We calculated the volume per atom, minimum direct gap and effective electron mass of 14 crystals that contain mercury with PBEsol, using GPAW, and the results are listed below.

| crystal | structure | volume per atom (Å³) | minimum direct gap (eV) | electron mass (mₑ) |
|---|---|---|---|---|
| Be3HgSe2S2 | Pmm2 | 18.0 | 1.5 | 0.25 |
| MgHgS2 | P6_3mc | 24.1 | 0.8 | 0.11 |
| Cu2HgSiS4 | I-42m | 18.9 | 0.5 | 0.13 |
| MgHgSe2 | P3m1 | 27.6 | 0.3 | 0.05 |
| Li2HgSnSe3S | Cm | 25.0 | 0.9 | 0.14 |
| HgPbS2 | P3m1 | 29.6 | 0.9 | 0.20 |
| Cs2HgCl4 | P2_1 | 35.4 | 3.0 | 0.63 |
| Zn4HgTe5 | I-4 | 29.0 | 0.8 | 0.06 |
| Na2HgSnSe3S | Cm | 26.7 | 0.7 | 0.13 |
| BaHg2Si2Se7 | Pc | 28.8 | 1.0 | 0.26 |
| CdHgSn2Te4 | Cm | 30.8 | 0.6 | 0.19 |
| BeHgS2 | R3m | 19.3 | 0.9 | 0.14 |
| Mg4ZnHgO6 | P-3m1 | 10.2 | 1.2 | 0.40 |
| Zn3CdHgTe5 | Cm | 30.2 | 0.6 | 0.05 |

Crystals with a larger effective electron mass tend to have a larger minimum direct gap as well, though not in every case. Compare CdHgSn2Te4 with MgHgS2: CdHgSn2Te4 has a larger effective electron mass (0.19 mₑ versus 0.11 mₑ), and still its minimum direct gap of 0.6 eV is smaller than the 0.8 eV of MgHgS2.